Calculations with PBE in the unnamed code yielded the elastic constant C11, Debye temperature and mean nearest-neighbour distance of 13 crystals that contain molybdenum, which are listed below.

\begin{tabular}{lrrrr}
\hline
crystal & structure & C11 (GPa) & elastic Debye temperature (K) & mean nearest-neighbour distance (Å) \\
\hline
Cs2MoCl6 & Fm-3m & 11 & 109.0 & 2.702 \\
CsYWMoO8 & P3m1 & 58 & 206.3 & 1.950 \\
CsScMo2O8 & P-3m1 & 75 & 256.4 & 1.932 \\
MoTe2 & Pa-3 & 157 & 259.5 & 2.793 \\
TiAu2MoO6 & P4/mmm & 310 & 343.5 & 2.068 \\
TaW6Mo & R-3m & 469 & 371.0 & 2.762 \\
V2Mo & cubic Laves & 320 & 437.9 & 2.620 \\
Mo3Ge & Pm-3n & 431 & 465.2 & 2.552 \\
In2MoO6 & P4\_2/mnm & 199 & 471.0 & 1.984 \\
HfMoCN & P-3m1 & 415 & 527.3 & 2.241 \\
MoN & NiAs type & 546 & 559.9 & 2.178 \\
Ga2MoO6 & P4\_2/mnm & 241 & 595.7 & 1.937 \\
MoO3 & P6/mmm & 339 & 678.2 & 1.910 \\
\hline
\end{tabular}

Crystals with a higher elastic constant C11 tend to have a higher Debye temperature as well. One departure from the trend involves TaW6Mo and Ga2MoO6: TaW6Mo has the higher elastic constant C11 of the two (469 GPa versus 241 GPa) but the lower Debye temperature (371.0 K versus 595.7 K). Among the crystals considered, MoO3 has the highest Debye temperature (678.2 K) and Cs2MoCl6 the lowest (109.0 K). Averaged over the 3 crystals that contain caesium, the Debye temperature is 190.6 K, and over the others 470.9 K.